Crystals of space group R3m: mean nearest-neighbour distance, maximum zone-centre phonon frequency without LO shift and density

The table covers 10 crystals of space group R3m. For each one it lists the mean nearest-neighbour distance, maximum zone-centre phonon frequency without LO shift and density, as calculated in GPAW with PBEsol.

```
crystal  mean nearest-neighbour distance (Å)  max. phonon at Γ, no LO shift (cm⁻¹)  density (g/cm³)
ZnHgSe2                                 2.50                                 210.4             6.90
Mg2TeSe                                 2.63                                 297.1             3.58
CaSiGe                                  2.67                                 329.7             3.42
Li3GaIn                                 2.74                                 373.4             4.08
Si2GeSn                                 2.42                                 382.7             4.26
SrTiO3                                  2.08                                 548.0             5.13
KNbO3                                   2.05                                 573.5             4.67
CaTiO3                                  1.98                                 635.5             3.91
MgTiO3                                  1.87                                 722.5             3.43
ZnGeN2                                  1.88                                 781.8             5.97
```

In most cases, going to a crystal with a larger mean nearest-neighbour distance brings a lower maximum zone-centre phonon frequency without LO shift. A counterexample is Li3GaIn, which has a larger mean nearest-neighbour distance than ZnHgSe2 (2.74 Å against 2.50 Å) and still a maximum zone-centre phonon frequency without LO shift that is higher (373.4 cm⁻¹ against 210.4 cm⁻¹).